Here we have calculated the density of states at the Fermi level and maximum atomic spin moment for 9 crystals that contain titanium, using r2SCAN as the method and the unnamed code as the program, and collected the results in a table. The geometry of each crystal was taken from a previous relaxation, which used PBE as its method. One column needs no calculation at all: the mean atomic mass comes straight from the formula of each crystal.

| crystal | structure | DOS at the Fermi level (states/eV per atom) | max. spin moment of an atom (μB) | mean atomic mass (u) |
|---|---|---|---|---|
| Ca2TiRuO6 | Fm-3m | 0.21 | 1.1 | 32.5 |
| Sr2TiRuO6 | I4/m | 0.22 | 1.1 | 42.0 |
| Ba2TiRuO6 | Fm-3m | 0.22 | 1.1 | 52.0 |
| TiRuPb2O6 | Fm-3m | 0.24 | 1.1 | 65.9 |
| TiRuPb2O6 | I4/m | 0.25 | 1.1 | 65.9 |
| Ca2TiRuO6 | I4/m | 0.25 | 1.1 | 32.5 |
| La2ScTiO6 | I4/m | 0.38 | 0.5 | 46.7 |
| Y2ScTiO6 | I4/m | 0.41 | 0.5 | 36.7 |
| Lu2ScTiO6 | I4/m | 0.44 | 0.5 | 53.9 |

- The maximum atomic spin moment and the density of states at the Fermi level generally move in opposite directions here: where the maximum atomic spin moment is larger, the density of states at the Fermi level is usually lower.
- If we sort the table by density of states at the Fermi level, Lu2ScTiO6 comes out on top with 0.44 states/eV per atom, and Ca2TiRuO6 (Fm-3m) sits at the bottom with 0.21 states/eV per atom.
- Averaged over the 6 crystals that contain ruthenium, the density of states at the Fermi level is 0.23 states/eV per atom. For all the other crystals, the average is 0.41 states/eV per atom.